This page gives calculated band gap, volume per atom and density for 13 crystals of space group Pnma. The calculations were done in the unnamed plane-wave code at the r2SCAN level.

```
crystal    band gap (eV)  volume per atom (Å³)  density (g/cm³)
HfO2                 4.0                  9.91           11.762
RuGe                 0.0                 14.71            9.807
CaGaPt               0.0                 19.80            8.522
CoGe                 0.0                 12.83            8.514
NiGe                 0.0                 13.29            8.204
RuSi                 0.0                 13.43            7.986
RhSi                 0.0                 13.65            7.967
LiTaO3               3.2                 10.14            7.724
SnS                  1.2                 25.62            4.886
Cr2GeO4F2            2.4                 10.95            4.693
LiMnAsO4             1.5                 11.55            4.125
NaMnPO4              3.0                 11.82            3.471
Ca2Si                0.5                 27.54            2.176
```

There is a rough trend that the volume per atom is smaller where the band gap is larger. The trend breaks for SnS and CoGe. SnS has a band gap of 1.2 eV and CoGe one of 0.0 eV, yet the volume per atom is 25.62 Å³ for SnS and 12.83 Å³ for CoGe, so larger for SnS. We see this again for Ca2Si compared with NiGe: the band gap is 0.5 eV for Ca2Si and 0.0 eV for NiGe, so Ca2Si has the larger band gap, but the volume per atom of Ca2Si is larger at 27.54 Å³ versus 13.29 Å³. Crystals that contain oxygen (5 of them) have a mean band gap of 2.8 eV, compared with 0.2 eV for the others.